### Computed maximum zone-centre phonon frequency without LO shift, elastic constant C12 and elastic constant C11 across crystals that contain zirconium

The table below lists the maximum zone-centre phonon frequency without LO shift, elastic constant C12 and elastic constant C11 of 15 crystals that contain zirconium, all calculated with PET-OMAD-S in UPET 0.3.1.

```
crystal            max. phonon at Γ, no LO shift (cm⁻¹)  C12 (GPa)  C11 (GPa)
Zr2Al3Ga3 (P-4m2)                                304.73       66.9      149.0
Zr4AuP (P4/mcc)                                  309.14      114.7      154.7
ZrAlCu2 (Heusler)                                254.98      110.4      160.7
ZrZnH6 (R-3m)                                   1238.10       60.0      177.9
ZrSiGeC (P3m1)                                   631.68      113.2      179.7
ZrCdO3 (R-3)                                     618.66      160.4      257.9
ZrHfCN (P3m1)                                    630.89      129.2      382.6
ZrNb2Si2N5 (R3m)                                 671.77      216.0      395.8
Zr5CN4 (R-3m)                                    597.68      129.5      410.1
Zr3CN2 (P-3m1)                                   595.86      127.3      413.0
Zr3Hf3WN7 (I4mm)                                 617.97      242.4      429.1
Zr2HfC2N (P3m1)                                  643.21      120.2      433.5
ZrTiN2 (P-6m2)                                   672.00      146.5      437.1
ZrMoN2 (P4/mmm)                                  520.52      283.3      448.0
ZrV2N3 (I4/mmm)                                  659.46      249.8      454.6
```

The elastic constant C12 is highest for ZrMoN2, at 283.3 GPa, and lowest for ZrZnH6, at 60.0 GPa. Crystals with a higher elastic constant C12 tend to have a higher elastic constant C11 as well, though the trend is not strict. The trend breaks for ZrCdO3 relative to Zr2HfC2N, where a higher elastic constant C12 (160.4 GPa rather than 120.2 GPa) comes with an elastic constant C11 that is lower, namely 257.9 GPa rather than 433.5 GPa. For the 9 crystals that contain nitrogen, the mean elastic constant C12 is 182.7 GPa. The rest of the table averages 104.3 GPa.